**Results for crystals that contain vanadium: volume per atom and basal-plane Drude plasma energy**

For 20 crystals that contain vanadium, the volume per atom and basal-plane Drude plasma energy were calculated in GPAW at the PBEsol level and are listed in the table. Only the mean atomic mass is not a calculated value. It is derived from the formula.

```
crystal	structure	volume per atom (Å³)	basal-plane Drude plasma energy (eV)	mean atomic mass (u)
TiVGe2	P4/mmm	16.029	2.99	61.02
Nb2V	I4/mmm	16.011	7.73	78.92
TaVMoP3	P-6	14.243	3.42	70.13
V2Al	I4/mmm	13.912	4.64	42.96
V3Mo	P4/mmm	13.574	7.30	62.19
VWSi3Ge	P4mm	13.420	3.79	65.28
NbVC	I-4m2	12.631	3.63	51.95
TaVC2	R3m	12.464	4.38	63.98
NbVPC	R3m	12.300	4.60	46.71
NbVC	P3m1	12.263	2.75	51.95
VMoC	I-4m2	11.623	4.25	52.97
Zr2VC3	P-3m1	11.336	3.47	44.90
ZrVC2	R-3m	10.658	4.18	41.55
HfVWC3	P3m1	10.406	4.67	74.88
NbVCN	P3m1	9.873	4.74	42.47
NbVCN	R3m	9.797	5.73	42.47
VMoC2	P-3m1	9.725	4.98	42.73
VMoC2	R-3m	9.495	6.75	42.73
TiVC2	R-3m	9.326	4.66	30.71
VN	WC type	8.426	1.77	32.47
```

We see no clear link between the basal-plane Drude plasma energy and the volume per atom among these crystals. V2Al and TiVC2 have nearly the same basal-plane Drude plasma energy (4.64 eV and 4.66 eV) but clearly different volumes per atom (13.912 Å³ and 9.326 Å³).